For 10 crystals of two elements, the volume per atom and density given below were computed with the unnamed code at the PBE level. The mean atomic mass is fixed by the chemical formula and therefore does not depend on the calculations.

| crystal | mean atomic mass (u) | volume per atom (Å³) | density (g/cm³) |
|---|---|---|---|
| BeSe3 (P4/nmm) | 61.48 | 28.66 | 3.56 |
| Mg3O2 (R32) | 20.98 | 24.22 | 1.44 |
| Si2Ge3 (P6_3/mmc) | 54.81 | 19.26 | 4.73 |
| Pt2Ir (P6/mmm) | 194.13 | 16.52 | 19.51 |
| Si7B (P4) | 25.93 | 14.99 | 2.87 |
| MoF (WC type) | 57.47 | 12.42 | 7.68 |
| ZrC2 (Cmcm) | 38.42 | 10.15 | 6.29 |
| B5P (P6/mmm) | 14.17 | 9.59 | 2.45 |
| B2C (I4/mmm) | 11.21 | 6.52 | 2.85 |
| ZnH3 (Cu3Au type) | 17.10 | 6.33 | 4.49 |

The density generally follows the mean atomic mass, being higher in crystals whose mean atomic mass is higher. One departure from the trend concerns BeSe3 and ZrC2: the mean atomic mass of BeSe3 is higher (61.48 u versus 38.42 u), yet its density (3.56 g/cm³) is lower than that of ZrC2 (6.29 g/cm³). That BeSe3 is less dense than ZrC2 while having heavier atoms is explained entirely by its larger volume per atom, which is 28.66 Å³ for BeSe3 and 10.15 Å³ for ZrC2. Likewise, Mg3O2 does not follow the trend when compared with B2C: its mean atomic mass is higher (20.98 u against 11.21 u), whereas its density, at 1.44 g/cm³, is lower than the 2.85 g/cm³ of B2C. Density depends on both mean atomic mass and volume per atom. In the case of Mg3O2 and B2C, the heavier atoms of Mg3O2 are more than offset by its volume per atom of 24.22 Å³, compared with 6.52 Å³ for B2C, so that Mg3O2 is the less dense of the two. The density ranges from 1.44 g/cm³ for Mg3O2 to 19.51 g/cm³ for Pt2Ir.

As PBE commonly overestimates volumes by a small amount, the derived densities tend to fall slightly short of measurement.